# Crystals of two elements compared by formation energy and volume per atom

This table covers 8 crystals of two elements and gives formation energy and volume per atom for each. The values come from vdW-DF-cx calculations run in SIESTA.

| crystal | formation energy (eV/atom) | volume per atom (Å³) |
|---|---|---|
| BaS (CsCl type) | -2.28 | 27.599 |
| ScAl2 (cubic Laves) | -0.50 | 18.035 |
| GaS (zinc blende) | -0.33 | 25.667 |
| GeSe (rock salt) | -0.30 | 22.817 |
| Mg7Al (P-6m2) | 0.01 | 22.028 |
| PtGe (zinc blende) | 0.02 | 21.839 |
| Cu2Ir (P-3m1) | 0.08 | 12.622 |
| Ta3Zn (Pmm2) | 0.15 | 17.021 |

No crystal in the table exceeds BaS in volume per atom, at 27.599 Å³. None falls below Cu2Ir, at 12.622 Å³. Where the volume per atom is larger, the formation energy is mostly lower. Exceptions exist. Take GeSe: its volume per atom, 22.817 Å³, is larger than that of ScAl2, 18.035 Å³. Yet its formation energy, -0.30 eV/atom, is higher than that of ScAl2, -0.50 eV/atom.